## Density, basal-plane lattice thermal conductivity at 300 K and volume per atom of selected crystals of three elements

For 6 crystals of three elements I calculated density, basal-plane lattice thermal conductivity at 300 K and volume per atom with PBEsol. The runs were done in the unnamed code, and the results are in the table. Mean atomic mass is fixed by composition and is listed for reference, not as a result.

| crystal | structure | density (g/cm³) | basal-plane lattice thermal conductivity at 300 K (W/(m K)) | volume per atom (Å³) | mean atomic mass (u) |
|---|---|---|---|---|---|
| InPO4 | I4_1/amd | 5.2 | 6 | 11.07 | 34.96 |
| HgCdTe2 | P-4m2 | 6.9 | 2 | 34.35 | 142.05 |
| ScPO4 | I4_1/amd | 3.7 | 13 | 10.44 | 23.32 |
| NaNbO3 | R3c | 4.6 | 3 | 11.93 | 32.78 |
| SiGe2Pb3 | P3m1 | 7.1 | 12 | 30.96 | 132.49 |
| SiGe2C3 | P3m1 | 5.1 | 205 | 11.36 | 34.90 |

The density of SiGe2Pb3 is the highest in the set (7.1 g/cm³), and that of ScPO4 is the lowest (3.7 g/cm³). As a rule, density and mean atomic mass go up together here: a higher density mostly comes with a higher mean atomic mass. SiGe2Pb3 goes against this: its density is higher than that of HgCdTe2 (7.1 g/cm³ against 6.9 g/cm³), yet its mean atomic mass is lower (132.49 u against 142.05 u). The volume per atom explains it. HgCdTe2 has 34.35 Å³ per atom and SiGe2Pb3 has 30.96 Å³. That is enough to make HgCdTe2 the less dense of the two despite its heavier atoms. Mean density: 4.5 g/cm³ for the 3 crystals that contain oxygen, 6.4 g/cm³ for the remaining ones.